Crystals of space group P6_3mc: minimum optical phonon frequency, Debye temperature and volume per atom

This table brings together 8 crystals of space group P6_3mc and reports their minimum optical phonon frequency, Debye temperature and volume per atom, which we compute with PBEsol in the unnamed code.

```
crystal   min. optical phonon at Γ (cm⁻¹)  elastic Debye temperature (K)  volume per atom (Å³)
AlGaInN3                            54.64                            550                 12.38
LiScGe                              52.99                            496                 16.64
ZrNiGe                             138.36                            448                 15.52
LiYGe                               33.84                            421                 19.42
LiLaGe                              75.87                            313                 22.69
CaInAsO                             48.18                            299                 20.88
ZnHgSe2                             21.55                            189                 25.45
Zn2HgTe3                            17.45                            183                 30.02
```

Crystals with a higher Debye temperature tend to have a smaller volume per atom. LiScGe and ZrNiGe run against this trend: LiScGe has the higher Debye temperature (496 K against 448 K), yet its volume per atom is larger, 16.64 Å³ against 15.52 Å³. Of all entries, AlGaInN3 shows the highest Debye temperature (550 K), while Zn2HgTe3 shows the lowest (183 K).